# Calculated Debye temperature, elastic constant C11 and bulk modulus for crystals that contain fluorine

The table below gives the Debye temperature, elastic constant C11 and bulk modulus for 7 crystals that contain fluorine. All numbers come from PET-MAD-S 1.6 calculations run in UPET.

| crystal | elastic Debye temperature (K) | C11 (GPa) | bulk modulus (GPa) |
|---|---|---|---|
| KMgF3 (cubic perovskite) | 580.8 | 157.66 | 81.1 |
| Li2PbF6 (P321) | 285.5 | 75.09 | 42.6 |
| Zn3Br4F2 (I4/mmm) | 213.8 | 52.05 | 38.9 |
| CsMgF3 (cubic perovskite) | 401.7 | 113.88 | 73.7 |
| Ca3PF3 (Pm-3m) | 466.2 | 108.81 | 46.9 |
| CsCdF3 (cubic perovskite) | 277.9 | 106.58 | 62.1 |
| CsKF2 (P4/mmm) | 203.2 | 41.14 | 25.5 |

The columns for bulk modulus and elastic constant C11 show a trend. The elastic constant C11 mostly increases as the bulk modulus increases. The trend does not hold for CsCdF3 and Ca3PF3. CsCdF3 has a bulk modulus of 62.1 GPa, while Ca3PF3 has 46.9 GPa. However, CsCdF3 has an elastic constant C11 of 106.58 GPa, which is lower than the 108.81 GPa of Ca3PF3. The table spans values of the elastic constant C11 from 41.14 GPa to 157.66 GPa. The top value is found for KMgF3. The bottom value is found for CsKF2.